For 14 crystals of three elements, the net spin moments per atom given in the table were obtained from PBEsol calculations performed with SIESTA. Keep in mind where the structures come from. They were relaxed earlier with PBE. Do not count the mean atomic mass among the results. You can work it out from the formula.

| crystal | net moment per atom (μB) | mean atomic mass (u) |
|---|---|---|
| SrZrNi10 (P6/mmm) | 0.25 | 63.81 |
| NbVO4 (Imm2) | 0.33 | 34.64 |
| BaRuO3 (cubic perovskite) | 0.34 | 57.28 |
| SrRuO3 (cubic perovskite) | 0.33 | 47.34 |
| MgMnSe2 (Fd-3m) | 0.00 | 59.30 |
| CaMn2As2 (P-3m1) | 0.00 | 59.96 |
| Mn2PBr (Cm) | 0.00 | 55.19 |
| GeNi2O4 (spinel) | 0.57 | 36.29 |
| ZnCo4Pb (P-6m2) | 0.88 | 84.72 |
| CoCuO2 (P4/mmm) | 0.00 | 38.62 |
| TaV3O8 (Cmmm) | 0.33 | 38.48 |
| TiZnH6 (Imma) | 0.05 | 14.91 |
| CaRuO3 (cubic perovskite) | 0.32 | 37.83 |
| LaFeO3 (R-3c) | 0.67 | 48.55 |

Look at the mean atomic mass and net spin moment per atom columns side by side. No clear trend appears in this set. Now follow one group of the periodic table: CaRuO3 0.32 μB, SrRuO3 0.33 μB, BaRuO3 0.34 μB. Only one element changes, moving down the group. The net spin moment per atom rises at each step.